Listed below are the lattice parameter a and density of 9 crystals of the Cu3Au type, as calculated with PBEsol+D3(BJ) in GPAW. It should be kept in mind that the mean atomic mass follows from the formula and is not a calculated result.

| crystal | a (Å) | mean atomic mass (u) | density (g/cm³) |
|---|---|---|---|
| AlCo3 | 3.499 | 50.9 | 7.90 |
| Fe3Ge | 3.567 | 60.0 | 8.78 |
| Ni3Pt | 3.580 | 92.8 | 13.43 |
| Rh3Ir | 3.769 | 125.2 | 15.54 |
| TiRh3 | 3.772 | 89.1 | 11.04 |
| NiPt3 | 3.794 | 161.0 | 19.58 |
| TiPt3 | 3.860 | 158.3 | 18.29 |
| Au3Pd | 4.004 | 174.3 | 18.04 |
| In3Sb | 4.637 | 116.6 | 7.77 |

Values of the lattice parameter a range from 3.499 Å for AlCo3 to 4.637 Å for In3Sb. Crystals with a larger lattice parameter a tend to have a higher mean atomic mass as well. An exception to this tendency is provided by In3Sb and NiPt3: In3Sb has the larger lattice parameter a of the two (4.637 Å against 3.794 Å), yet its mean atomic mass (116.6 u) is lower than that of NiPt3 (161.0 u). The mean atomic mass of TiRh3 is 89.1 u, that of NiPt3 is 161.0 u, although their lattice parameters a are close, at 3.772 Å and 3.794 Å.